The table lists the surface energy, ionisation energy, minimum direct gap and mean nearest-neighbour distance of 7 films that contain nitrogen, calculated with r2SCAN in GPAW 26.7.0.

| crystal | crystal structure | film | surface energy (J/m²) | ionisation energy (eV) | minimum direct gap (eV) | mean nearest-neighbour distance (Å) |
|---|---|---|---|---|---|---|
| BN(110) | zinc blende | 6.4 Å | 3.009 | 6.8 | 3.21 | 1.506 |
| Si2GeN4(010) | P2_1/m | 5.9 Å | 2.626 | 6.4 | 1.98 | 1.688 |
| YN(110) | rock salt | 10.3 Å | 2.339 | 2.9 | 1.01 | 2.276 |
| AlN(001) | rock salt | 14.2 Å | 1.513 | 4.9 | 3.83 | 2.015 |
| InN(11-20) | wurtzite | 3.6 Å | 1.299 | 5.5 | 1.46 | 2.050 |
| In2AsN(100) | Pmn2_1 | 7.8 Å | 0.422 | 5.3 | 1.04 | 2.226 |
| Al2PN(11-20) | P3m1 | 8.6 Å | 0.379 | 5.2 | 1.55 | 1.975 |

The ionisation energy ranges from 2.9 eV for YN(110) to 6.8 eV for BN(110). As a rule, though not always, a higher ionisation energy comes with a smaller mean nearest-neighbour distance. Compare InN(11-20) and Al2PN(11-20): the ionisation energy is higher for InN(11-20) (5.5 eV as opposed to 5.2 eV), yet the mean nearest-neighbour distance of InN(11-20) is larger, at 2.050 Å against 1.975 Å.